Here are 6 crystals of space group Pmm2, each with its transverse speed of sound, minimum direct gap, longitudinal speed of sound and bulk modulus as calculated by r2SCAN. The calculations were run in the unnamed code.

```
crystal	transverse speed of sound (km/s)	minimum direct gap (eV)	longitudinal speed of sound (km/s)	bulk modulus (GPa)
CdHgSeS	1.51	0.3	3.4	54.9
Ga6Sb3AsP2	2.86	0.5	4.9	65.4
AlTlAsP	2.47	0.5	4.5	65.5
AlInAsP	3.01	1.6	5.4	72.5
Si7Sn	4.47	0.6	7.4	87.0
KLaSn2O6	3.87	2.9	6.8	167.9
```

Of all the crystals in the table, KLaSn2O6 has the largest minimum direct gap, at 2.9 eV, and CdHgSeS has the smallest, at 0.3 eV. Crystals with a larger minimum direct gap tend to have a higher bulk modulus as well. The tendency does not hold everywhere. Compared with Si7Sn, AlInAsP has a larger minimum direct gap (1.6 eV against 0.6 eV) but a lower bulk modulus (72.5 GPa against 87.0 GPa).